This table gives calculated values, not measured ones: the longitudinal speed of sound, volume per atom, bulk modulus and formation energy of 17 crystals that contain molybdenum, obtained with PET-MAD-S 1.6 in UPET.

```
crystal             longitudinal speed of sound (km/s)  volume per atom (Å³)  bulk modulus (GPa)  formation energy (eV/atom)
ZrNbMo2 (P2/m)                                   4.948                17.709               146.0                      0.0501
PtWMo2 (Amm2)                                    4.909                15.562               247.0                     -0.0181
NbWMo2 (Cmm2)                                    4.987                16.344               178.6                     -0.0264
Nb2Mo3 (C2/m)                                    5.096                16.610               155.4                     -0.0446
WMoC (P2_1/c)                                    5.884                12.444               296.5                     -0.1026
Ti2TaMo3 (P4/mmm)                                4.711                16.240               163.8                     -0.1122
TaWMoC2 (R3m)                                    5.717                12.015               268.3                     -0.2040
AlMo6Ge (Pm-3)                                   6.188                15.129               188.4                     -0.2082
TaPtMo2 (P4_2/mmc)                               4.646                16.004               214.8                     -0.2248
NbPtMo2 (P4_2/mmc)                               4.901                16.084               206.9                     -0.2286
Re3MoTe4S4 (R3m)                                 3.700                21.561                70.0                     -0.5307
TaMo2CN2 (P3m1)                                  6.662                10.492               267.7                     -0.5886
NbMo2N3 (P6_322)                                 7.553                10.289               281.8                     -0.7417
NbMoN2 (P-31m)                                   7.895                10.422               295.1                     -0.8576
NbMoN2 (Imm2)                                    7.049                10.435               232.8                     -0.9015
Zr3NbMo2N6 (Cm)                                  7.652                11.469               252.6                     -1.2203
Zr2TiMoN4 (P2/m)                                 7.576                10.908               247.6                     -1.5214
```

Re3MoTe4S4 marks the lower end of the longitudinal speed of sound values with 3.700 km/s, and NbMoN2 (P-31m) the upper end with 7.895 km/s. Where the volume per atom is larger, the longitudinal speed of sound is mostly lower. ZrNbMo2 departs from this tendency: its volume per atom is larger than that of TaPtMo2 (17.709 Å³ against 16.004 Å³), yet its longitudinal speed of sound is higher (4.948 km/s against 4.646 km/s). Among the 6 crystals that contain nitrogen, the mean longitudinal speed of sound is 7.398 km/s, against 5.062 km/s for all other entries.